Table of defect formation energy and maximum shift of a host atom for point defects in crystals that contain calcium

The table lists defect formation energy and maximum shift of a host atom for 9 point defects in crystals that contain calcium, calculated with PBE in CP2K 2026.2.

| crystal | crystal structure | defect | defect formation energy (eV) | max. shift of a host atom (Å) |
|---|---|---|---|---|
| SrCaTi2O6 | I-42m | Sr-on-Ca antisite, cell of 40 atoms | −0.048 | 0.106 |
| CaAl9CoAu | P-6m2 | Co interstitial, cell of 25 atoms | 0.048 | 0.726 |
| Ba3CaH8 | Pm-3m | H vacancy, cell of 47 atoms | 0.290 | 0.289 |
| CaAl2 | cubic Laves | Ca vacancy, cell of 23 atoms | 1.067 | 0.229 |
| CaGaGeH | P3m1 | H interstitial, cell of 37 atoms | 1.124 | 0.151 |
| Na3CaLuSe4 | P-43m | Na-on-Ca antisite, cell of 36 atoms | 1.863 | 0.141 |
| SrCaRu2O6 | Amm2 | O vacancy (site 2 of 4), cell of 29 atoms | 3.830 | 0.108 |
| SrCaTeS | R3m | S vacancy, cell of 27 atoms | 4.761 | 0.073 |
| CaHfAs2 | R-3m | Hf vacancy, −0.5% biaxial strain in the (0001) plane, cell of 27 atoms | 5.431 | 0.057 |

At 5.431 eV, the defect formation energy of the Hf vacancy in CaHfAs2 is the highest defect formation energy in the table. At −0.048 eV, that of the Sr-on-Ca antisite in SrCaTi2O6 is the lowest defect formation energy. A larger maximum shift of a host atom tends to go with a lower defect formation energy, with some exceptions. The trend does not hold for the Ca vacancy in CaAl2 and the Sr-on-Ca antisite in SrCaTi2O6. The Ca vacancy in CaAl2 has the larger maximum shift of a host atom, 0.229 Å against 0.106 Å, but its defect formation energy is higher, 1.067 eV against −0.048 eV. Although the Sr-on-Ca antisite in SrCaTi2O6 and the O vacancy in SrCaRu2O6 have almost equal maximum shift of a host atom (0.106 Å, 0.108 Å), the defect formation energy is −0.048 eV for the Sr-on-Ca antisite in SrCaTi2O6 and 3.830 eV for the O vacancy in SrCaRu2O6. Each defect is neutral, and its energy assumes exchange of atoms with the pure elements.